## A table of outward shift of the neighbours and maximum shift of a host atom for point defects in crystals that contain phosphorus

For 6 point defects in crystals that contain phosphorus, the outward shift of the neighbours and maximum shift of a host atom were calculated with MACE-MPA-0 using MACE, and the results are collected in the following table.

| crystal | crystal structure | defect | mean outward shift of neighbours (Å) | max. shift of a host atom (Å) |
|---|---|---|---|---|
| Al2In3As3P2 | R3m | In-on-Al antisite (next to 3 As and 1 P), cell of 30 atoms | 0.1 | 0.161 |
| Ga3Sb2P | P3m1 | P-on-Ga antisite (site 1 of 6), cell of 36 atoms | 0.0 | 0.061 |
| Al3AsP2 | P3m1 | P-on-Al antisite (next to 4 P), cell of 24 atoms | 0.0 | 0.091 |
| Sc2AsPO8 | I-4m2 | P-on-As antisite, cell of 48 atoms | −0.2 | 0.164 |
| Ga3In2As4P | R3m | Ga vacancy (site 1 of 3), cell of 29 atoms | −0.2 | 0.309 |
| Ga2AsP | P3m1 | As vacancy, cell of 35 atoms | −0.4 | 0.505 |

A tendency can be seen for the outward shift of the neighbours to be smaller in crystals whose maximum shift of a host atom is larger. Against this trend, the In-on-Al antisite in Al2In3As3P2 has a larger maximum shift of a host atom than the P-on-Ga antisite in Ga3Sb2P (0.161 Å and 0.061 Å), but an outward shift of the neighbours that is larger, 0.1 Å as opposed to 0.0 Å.

Averaged over the 3 crystals that contain gallium, the outward shift of the neighbours is −0.2 Å. For the remaining crystals the mean is 0.0 Å. Close in maximum shift of a host atom (0.161 Å and 0.164 Å), the crystals the In-on-Al antisite in Al2In3As3P2 and the P-on-As antisite in Sc2AsPO8 are far apart in outward shift of the neighbours, at 0.1 Å and −0.2 Å.